This memo reports the substitution energy and density of states near the Fermi level of 14 point defects in crystals that contain platinum. All values were calculated with r2SCAN+D3(BJ) using VASP 6.6.1.

| crystal | crystal structure | defect | substitution energy (eV) | DOS within 0.4 eV of the Fermi level (states/eV per atom) |
|---|---|---|---|---|
| PtTe2 | CdI2 type | As-doped, cell of 27 atoms | 0.236 | 0.311 |
| TiNb2PtS8 | P3m1 | W-doped, cell of 48 atoms | 1.897 | 0.344 |
| TiPtS4 | P-3m1 | Cl-doped, cell of 24 atoms | -0.554 | 0.314 |
| Pt3Te4 | R-3m | I-doped, cell of 28 atoms | 0.470 | 0.324 |
| Zr3PtTe4S4 | Pm | As-doped, cell of 24 atoms | 1.826 | 0.246 |
| Pt4Te7S | P3m1 | Bi-doped, cell of 36 atoms | -0.077 | 0.331 |
| PtSnSe4 | P2/m | Zr-doped, cell of 24 atoms | -2.543 | 0.063 |
| Pt3Te2Se2S2 | P3m1 | As-doped, cell of 36 atoms | 0.200 | 0.235 |
| PtTeS | P-3m1 | Cl-doped, cell of 24 atoms | -0.257 | 0.309 |
| PdPt5Se12 | C2/m | Br-doped, cell of 36 atoms | 0.198 | 0.189 |
| PdPtTeS | R3m | Sb-doped, cell of 28 atoms | -0.122 | 0.473 |
| HfPtTe2Se2 | P3m1 | Bi-doped, cell of 24 atoms | 0.607 | 0.286 |
| Pt2SnSe6 | P-3m1 | P-doped, cell of 36 atoms | 0.503 | 0.130 |
| TaPt3Se4S4 | P3m1 | I-doped, cell of 36 atoms | 0.541 | 0.201 |

Of the crystals in the table, W-doped TiNb2PtS8 has the highest substitution energy, at 1.897 eV, and Zr-doped PtSnSe4 has the lowest, at -2.543 eV. No clear relation between substitution energy and density of states near the Fermi level is apparent in this table.